The table below lists band gaps for 6 crystals of space group Pmn2_1. These are calculated values, obtained with PBE using FLEUR MaX-R8.1. For the structures themselves, a relaxation with r2SCAN was done first, and these calculations start from it. The mean atomic mass in the table is not a calculated result. It follows directly from the formula.

| crystal | mean atomic mass (u) | band gap (eV) |
|---|---|---|
| TiSiO4 | 23 | 1.6 |
| Pd2SiGe | 78 | 0.0 |
| PdPtSi2 | 89 | 0.0 |
| AlInAs2 | 73 | 0.6 |
| GaAlAs2 | 62 | 1.2 |
| SnSiO4 | 35 | 2.1 |

Crystals with a larger band gap tend to have a lower mean atomic mass, though this is a tendency rather than a strict rule. SnSiO4 and TiSiO4 are a case where the trend breaks. Although SnSiO4 has the larger band gap, at 2.1 eV versus 1.6 eV, its mean atomic mass is higher, at 35 u versus 23 u.